The table lists the calculated c-axis lattice thermal conductivity at 300 K and density of 6 crystals of space group R3m, obtained at the PBEsol level with the unnamed code. Calculations of this kind did not show whether all of these crystals could actually be made, and some of them existed only on paper.

```
crystal      c-axis lattice thermal conductivity at 300 K (W/(m K))  density (g/cm³)
AlIn4As2P3                                                       14            4.768
Ga3AlAs4                                                         24            4.897
AlGaIn2N4                                                        44            6.039
AlGa4Sb5                                                         22            5.300
GaN                                                             132            6.112
Al2GaIn2As5                                                      10            4.860
```

Among these crystals, GaN had the highest density, at 6.112 g/cm³, and AlIn4As2P3 the lowest, at 4.768 g/cm³. The density and the c-axis lattice thermal conductivity at 300 K tended to go up together in this table. The tendency did not hold for AlGa4Sb5 and Ga3AlAs4. Although AlGa4Sb5 had the higher density, 5.300 g/cm³ against 4.897 g/cm³, its c-axis lattice thermal conductivity at 300 K was lower (22 W/(m K) against 24 W/(m K)). Averaged over the 3 crystals that contain arsenic, the density came to 4.842 g/cm³. For the others it was 5.817 g/cm³.